The following table summarizes the effective hole mass and volume per atom of 14 crystals of space group Cm, as calculated with VASP 6.6.1 at the PBEsol level.

| crystal | hole mass (mₑ) | volume per atom (Å³) |
|---|---|---|
| BeCd5SeS5 | 0.4 | 23.3 |
| Mg5CdSe4S2 | 0.6 | 25.2 |
| Al2InAs3 | 0.2 | 24.5 |
| MgZn2SnO4 | 1.2 | 13.1 |
| MgZnCd2S4 | 0.5 | 22.8 |
| Zn2Cd9HgS12 | 0.3 | 23.8 |
| Cd6Te5Se | 0.1 | 33.2 |
| Al5GaP6 | 0.3 | 20.4 |
| Ga3In3As2P4 | 0.1 | 23.6 |
| Al3InN4 | 0.6 | 11.6 |
| LuAl2InO6 | 3.4 | 12.0 |
| Ca2MgCd3Sb4 | 0.2 | 27.9 |
| YGaN2 | 0.7 | 14.2 |
| Hf2N2O | 1.3 | 11.6 |

A mean volume per atom of 12.2 Å³ is obtained for the 3 crystals that contain oxygen, and one of 22.8 Å³ for the remaining crystals. Crystals with a larger effective hole mass tend to have a smaller volume per atom. This tendency does not hold for Mg5CdSe4S2 and Al5GaP6. Although Mg5CdSe4S2 has the larger effective hole mass of the two (0.6 mₑ against 0.3 mₑ), its volume per atom, 25.2 Å³, is larger than that of Al5GaP6, 20.4 Å³.